Point defects in crystals that contain aluminium: density of states near the Fermi level, distance to the site's neighbours and change in volume per atom

The table below lists density of states near the Fermi level, distance to the site's neighbours and change in volume per atom for 14 point defects in crystals that contain aluminium, calculated with PBEsol in VASP.

```
crystal   crystal structure                                           defect  DOS within 0.4 eV of the Fermi level (states/eV per atom)  mean distance to neighbours (Å)  change in volume (%)
AlPt                  P2_13                       Au-doped, cell of 64 atoms                                                       0.16                            2.662                  0.27
AlP               NiAs type                       Sn-doped, cell of 72 atoms                                                       0.19                            2.628                  1.03
LiAl                   R-3m  6.25% Mg, +2% biaxial strain in the (111) plane                                                       0.21                            2.824                  0.49
AlCu                    P-1                                           10% Ag                                                       0.22                            2.611                  2.63
Al2Au          antifluorite                       Zn-doped, cell of 24 atoms                                                       0.27                            2.589                 −0.58
MgAl2Cu                Cmcm                                           25% Li                                                       0.28                            2.649                  1.87
AlAg                   R-3m                       In-doped, cell of 32 atoms                                                       0.33                            2.915                  1.77
Al4CuPt                R-3m                       Ge-doped, cell of 24 atoms                                                       0.33                            2.516                  0.03
SrAl4                I4/mmm                        Y-doped, cell of 25 atoms                                                       0.35                            3.426                 −2.18
Ti5Al2C3               R-3m                                           25% In                                                       0.35                            3.029                  1.58
Al3Co            Cu3Au type                       Pb-doped, cell of 32 atoms                                                       0.46                            2.807                  3.21
Ti2AlC             P6_3/mmc                                           25% Zn                                                       0.48                            2.940                 −0.39
AlCo              NiAs type                                         5.56% In                                                       0.88                            2.645                  1.74
ZrHf2Al                Pmm2                                           25% Ti                                                       0.98                            3.068                  0.49
```

In this table the distance to the site's neighbours and the change in volume per atom show no clear relation.